**Computed minimum direct gaps for crystals of space group P4_2/mnm**

We calculated the minimum direct gaps of 10 crystals of space group P4_2/mnm with HSE06, running the calculations in VASP 6.6.1. The table gathers the results. The structures used here were relaxed beforehand with r2SCAN, another method. The mean atomic mass in the table is not a result of the calculations. It follows directly from the chemical formula.

\begin{tabular}{lrr}
\hline
crystal & mean atomic mass (u) & minimum direct gap (eV) \\
\hline
SiC & 20 & 3.9 \\
MgO & 20 & 5.2 \\
MgS & 28 & 4.5 \\
AlP & 29 & 2.6 \\
CoF2 & 32 & 5.1 \\
GaN & 42 & 3.2 \\
MgSe & 52 & 3.6 \\
AlSb & 74 & 1.6 \\
In3Fe & 100 & 0.9 \\
In3Ru & 111 & 1.1 \\
\hline
\end{tabular}

- Start by finding the ends of the range. MgO has the largest minimum direct gap in the table, 5.2 eV, and In3Fe has the smallest minimum direct gap, 0.9 eV.
- In this table, minimum direct gap and mean atomic mass tend to pull against each other, with a larger minimum direct gap in most cases pairing with a lower mean atomic mass.
- The trend breaks for CoF2 and SiC: CoF2 has a larger minimum direct gap (5.1 eV, against 3.9 eV for SiC), but the mean atomic mass of CoF2 is higher, at 32 u against 20 u.
- In MgO 5.2 eV, MgS 4.5 eV, MgSe 3.6 eV, a single element is replaced by the next one down its group each time, and the minimum direct gap goes down with each replacement.